Crystals of space group P3m1: elastic constants C13

Below are elastic constants C13 for 9 crystals of space group P3m1. These are calculated values, obtained with PET-MAD-S 1.6 in UPET 0.3.1. The atomic mass column is taken from the formula. It was not calculated.

| crystal | mean atomic mass (u) | C13 (GPa) |
|---|---|---|
| HgPbSeS | 130 | 29 |
| Mg2HgTe2S | 89 | 27 |
| Al3In3PN5 | 44 | 93 |
| AlInBN3 | 32 | 121 |
| TaNbMoP3 | 77 | 122 |
| Al6SbN5 | 29 | 29 |
| CuAgIrRu | 116 | 88 |
| AlGaIn4As6 | 84 | 30 |
| HfWSi | 130 | 148 |

The mean atomic mass does not follow the elastic constant C13 in any clear way in these data. Compare AlInBN3 (elastic constant C13 121 GPa, mean atomic mass 32 u) with TaNbMoP3 (elastic constant C13 122 GPa, mean atomic mass 77 u). The elastic constants C13 are close, the mean atomic masses clearly differ.